Listed below are the calculated effective hole mass and minimum direct gap of 14 crystals of four elements. The calculations were done with RPBE in SIESTA 5.4.2. The geometries entering these calculations come from a prior relaxation with PBEsol.

| crystal | structure | hole mass (mₑ) | minimum direct gap (eV) |
|---|---|---|---|
| LuYTa2O8 | C2 | 1.89 | 4.204 |
| YAl2GaN4 | P-42m | 1.54 | 2.720 |
| Ba2HfTiO6 | P4/mmm | 1.22 | 2.037 |
| BaHfAl2O6 | R32 | 1.10 | 3.385 |
| LiLaW2Se8 | I-4 | 1.02 | 0.451 |
| Ba2LiScO4 | P4/mmm | 0.97 | 2.136 |
| TiSnPb2O6 | P4mm | 0.69 | 2.106 |
| KAg2SbTe4 | I-42m | 0.52 | 0.419 |
| YGa3In2N6 | P3m1 | 0.43 | 0.759 |
| SrLa3As3S | P-6m2 | 0.35 | 0.994 |
| MgZn3CdTe5 | R3m | 0.32 | 1.384 |
| AlGaIn4N6 | P3m1 | 0.22 | 0.356 |
| AlIn2AsP2 | P3m1 | 0.19 | 0.959 |
| MgCd3Hg3Te7 | R3m | 0.11 | 0.421 |

Among the crystals in the table, LuYTa2O8 has the largest effective hole mass (1.89 mₑ) and MgCd3Hg3Te7 has the smallest effective hole mass (0.11 mₑ). Looking down the table, one sees that the minimum direct gap mostly follows the effective hole mass: crystals with a larger effective hole mass usually have a larger minimum direct gap.

LiLaW2Se8 is an exception to this trend: its effective hole mass is larger than that of MgZn3CdTe5 (1.02 mₑ against 0.32 mₑ), yet its minimum direct gap is smaller (0.451 eV against 1.384 eV). KAg2SbTe4 and AlIn2AsP2 are likewise an exception, since KAg2SbTe4 has the larger effective hole mass, 0.52 mₑ compared with 0.19 mₑ, but a minimum direct gap that is smaller: 0.419 eV compared with 0.959 eV.